Computed density of states near the Fermi level and maximum atomic spin moment for crystals of space group R-3m

The following table gives the density of states near the Fermi level and maximum atomic spin moment for 8 crystals of space group R-3m. Every entry is the result of a PBEsol+SOC calculation performed with VASP. The atomic positions and cell shapes are those obtained by an earlier relaxation with PBEsol.

\begin{tabular}{lrr}
\hline
crystal & DOS within 0.2 eV of the Fermi level (states/eV per atom) & max. spin moment of an atom (μB) \\
\hline
CoAg & 1.145 & 1.8 \\
Gd2C & 0.699 & 6.9 \\
NiAu & 1.297 & 0.4 \\
CoPd & 1.085 & 1.9 \\
MnFe & 1.598 & 0.3 \\
CoW & 1.115 & 0.5 \\
In2Fe4Co & 0.662 & 2.4 \\
Ga2Fe4Co & 0.796 & 2.2 \\
\hline
\end{tabular}

No crystal in the table exceeds Gd2C in maximum atomic spin moment (6.9 μB), and none falls below MnFe (0.3 μB). There is a tendency, though not a strict one, for the maximum atomic spin moment to decrease as the density of states near the Fermi level increases. Consider CoAg and CoW. The density of states near the Fermi level is 1.145 states/eV per atom for CoAg and 1.115 states/eV per atom for CoW, so CoAg has the higher density of states near the Fermi level. Its maximum atomic spin moment, however, is larger: 1.8 μB, as against 0.5 μB.